Listed below are 9 crystals that contain beryllium together with their minimum direct gap and density, as calculated with PBEsol in the unnamed code. Unlike the other columns, the mean atomic mass is not calculated but read off from the formula.

| crystal | structure | minimum direct gap (eV) | density (g/cm³) | mean atomic mass (u) |
|---|---|---|---|---|
| BeCdHgSe3 | P3m1 | 0.208 | 6.351 | 93.15 |
| Be4PbSe4S | Imm2 | 0.923 | 5.053 | 59.12 |
| BeAgN | P2_1/c | 1.302 | 6.323 | 43.63 |
| ZnBeTe2 | Pmc2_1 | 1.862 | 5.513 | 82.40 |
| ZnBeTe2 | P-4m2 | 1.972 | 5.502 | 82.40 |
| ZnBeSe2 | Pmn2_1 | 2.317 | 4.959 | 58.08 |
| BeSe | zinc blende | 4.285 | 4.332 | 43.99 |
| Na2Be2O3 | P2_1/c | 4.331 | 2.962 | 16.00 |
| BeO | rock salt | 8.598 | 3.504 | 12.51 |

There is a general tendency for the density to be lower where the minimum direct gap is larger. One exception is ZnBeTe2 (Pmc2_1): its minimum direct gap of 1.862 eV is larger than that of Be4PbSe4S (0.923 eV), but its density, 5.513 g/cm³, is higher than the 5.053 g/cm³ of Be4PbSe4S. Compare BeSe and Na2Be2O3: the minimum direct gap is 4.285 eV and 4.331 eV, nearly identical, whereas the density is 4.332 g/cm³ and 2.962 g/cm³.